Calculated outward shift of the neighbours, defect formation energy and maximum shift of a host atom for oxygen vacancies

The table lists outward shift of the neighbours, defect formation energy and maximum shift of a host atom for 10 oxygen vacancies. All values were calculated with PBEsol in the unnamed code.

```
crystal      crystal structure                                                                               defect  mean outward shift of neighbours (Å)  defect formation energy (eV)  max. shift of a host atom (Å)
MgZn2O3                  I-4m2  O vacancy (next to 4 Zn), −2.4% biaxial strain in the (001) plane, cell of 29 atoms                                −0.230                           3.7                          0.231
SrCaTi2O6                I-42m                                            O vacancy (site 2 of 2), cell of 39 atoms                                 0.105                           5.5                          0.121
MgZnO2                  Pmc2_1                                            O vacancy (site 1 of 2), cell of 31 atoms                                −0.087                           4.8                          0.249
LuV4AgO12                  P-1                                            O vacancy (site 6 of 6), cell of 35 atoms                                 0.167                           4.2                          0.185
K2O               antifluorite                                                          O vacancy, cell of 47 atoms                                 0.204                           1.3                          0.204
Al3GaO6                     Cm                                            O vacancy (site 2 of 6), cell of 29 atoms                                −0.132                           5.9                          0.171
EuO                  rock salt                                                          O vacancy, cell of 31 atoms                                 0.069                           6.5                          0.069
In2O3                      R3m                                            O vacancy (site 3 of 3), cell of 34 atoms                                 0.153                           3.2                          0.301
Ba2LaNbO6                 I4/m                                            O vacancy (6-fold site), cell of 39 atoms                                 0.085                           6.3                          0.164
Li2V2MnFeO8               C2/m                             O vacancy (next to 1 Li, 1 Mn and 1 V), cell of 41 atoms                                 0.048                           5.2                          0.120
```

Crystals with a larger maximum shift of a host atom tend to have a lower defect formation energy. Compare the O vacancy in MgZnO2 with the O vacancy in K2O. The maximum shift of a host atom is 0.249 Å for the O vacancy in MgZnO2 and 0.204 Å for the O vacancy in K2O. The defect formation energy is 4.8 eV and 1.3 eV. So the O vacancy in MgZnO2 has the larger maximum shift of a host atom and yet the higher defect formation energy.

These defect energies assume no charge and exchange of atoms with the pure elements.